# Layer spacing, band gap and energy above the bulk of sheets that contain germanium

The table lists the layer spacing, band gap and energy above the bulk of 10 sheets that contain germanium, calculated with LDA in SIESTA.

```
crystal         form  layer spacing (Å)  band gap (eV)  energy above the bulk (J/m²)
GeTeSe      2 layers               6.23           0.00                          0.38
TiGePTe2    3 layers               9.93           0.00                          0.39
ScGeBiTe4   2 layers              13.57           0.00                          0.50
ScGe2SbSe5  2 layers              15.78           0.00                          0.48
GeSnSe2S2   2 layers               5.72           0.20                          0.25
Cr2SiGeTe6  2 layers               6.65           0.25                          0.25
Ge2Bi2Se5   2 layers              15.88           0.34                          0.35
GeSn2Se3S3  2 layers               5.65           0.44                          0.30
GeSnBi4Te8  2 layers              13.61           0.51                          0.34
GaGeTe      2 layers              11.45           0.56                          0.20
```

In most cases, a crystal with a larger band gap has a lower energy above the bulk. GeSnBi4Te8 runs against this: its band gap is larger than that of GeSnSe2S2 (0.51 eV against 0.20 eV), yet its energy above the bulk is higher (0.34 J/m² against 0.25 J/m²). For the 3 crystals that contain tin, the mean band gap comes to 0.38 eV. For the others it comes to 0.16 eV.